**Calculated mean nearest-neighbour distance and elastic constant C11 of crystals of space group P-4m2**

Below are the mean nearest-neighbour distance and elastic constant C11 of 10 crystals of space group P-4m2. All values come from PET-OMat-S calculations run in UPET.

| crystal | mean nearest-neighbour distance (Å) | C11 (GPa) |
|---|---|---|
| LuMgZn3In3 | 2.999 | 69.04 |
| ZrSnSe4 | 2.696 | 76.01 |
| Mg2ZnAs2 | 2.612 | 122.47 |
| Na2CoNiAs2 | 2.591 | 88.05 |
| Ce4MnFe3Si4 | 2.530 | 162.85 |
| TiNb3Co8 | 2.492 | 352.58 |
| Cu3SnO | 2.259 | 83.90 |
| Pt2NCl | 2.149 | 173.37 |
| ZrNbO4 | 2.080 | 338.19 |
| AlInB2N4 | 1.744 | 435.04 |

On the whole, the elastic constant C11 goes down as the mean nearest-neighbour distance goes up: where the mean nearest-neighbour distance is larger, the elastic constant C11 is mostly lower. For Mg2ZnAs2 against Cu3SnO it works the other way: the larger mean nearest-neighbour distance belongs to Mg2ZnAs2 (2.612 Å against 2.259 Å), but the elastic constant C11 of Mg2ZnAs2 is higher (122.47 GPa against 83.90 GPa). With mean nearest-neighbour distances of 2.530 Å and 2.492 Å, Ce4MnFe3Si4 and TiNb3Co8 are almost level, but the elastic constant C11 separates them clearly: 162.85 GPa against 352.58 GPa.